Each row gives the effective hole mass and band gap of one of 16 crystals that contain sulfur, as calculated with LDA in GPAW. The crystal structures were relaxed beforehand with PBEsol.

```json
[
  {"crystal": "Mg2Cd2HgSe4S (Pm)", "hole mass (mₑ)": 0.161, "band gap (eV)": 0.32},
  {"crystal": "TaVS5 (P2_1/m)", "hole mass (mₑ)": 1.061, "band gap (eV)": 0.45},
  {"crystal": "WS3 (Cmce)", "hole mass (mₑ)": 0.449, "band gap (eV)": 0.65},
  {"crystal": "NaS (P-62m)", "hole mass (mₑ)": 0.970, "band gap (eV)": 0.66},
  {"crystal": "Na2In3AgS6 (C2/m)", "hole mass (mₑ)": 0.452, "band gap (eV)": 0.68},
  {"crystal": "GePbSeS (Pmc2_1)", "hole mass (mₑ)": 0.476, "band gap (eV)": 0.70},
  {"crystal": "CuAg3S2 (Ibam)", "hole mass (mₑ)": 0.981, "band gap (eV)": 0.72},
  {"crystal": "MgZn3Hg2S6 (Cm)", "hole mass (mₑ)": 0.344, "band gap (eV)": 0.78},
  {"crystal": "AlInS3 (P6_3/mmc)", "hole mass (mₑ)": 0.764, "band gap (eV)": 0.98},
  {"crystal": "Pb2SeS (P-3m1)", "hole mass (mₑ)": 0.245, "band gap (eV)": 1.02},
  {"crystal": "LiAg3S2 (Ibam)", "hole mass (mₑ)": 0.472, "band gap (eV)": 1.39},
  {"crystal": "NaAg3S2 (Ibam)", "hole mass (mₑ)": 0.420, "band gap (eV)": 1.46},
  {"crystal": "SiSnSe2S2 (C2)", "hole mass (mₑ)": 0.621, "band gap (eV)": 1.49},
  {"crystal": "MgZn3Cd2S6 (P31m)", "hole mass (mₑ)": 0.439, "band gap (eV)": 1.61},
  {"crystal": "CuBS2 (I-42d)", "hole mass (mₑ)": 0.579, "band gap (eV)": 1.63},
  {"crystal": "MgS (P6_3mc)", "hole mass (mₑ)": 0.723, "band gap (eV)": 3.21}
]
```

The largest effective hole mass in the table belongs to TaVS5 (1.061 mₑ), the smallest to Mg2Cd2HgSe4S (0.161 mₑ). Knowing the band gap of a crystal in this table says little about its effective hole mass. The band gap hardly separates WS3 (0.65 eV) from NaS (0.66 eV). Their effective hole mass does: 0.449 mₑ against 0.970 mₑ.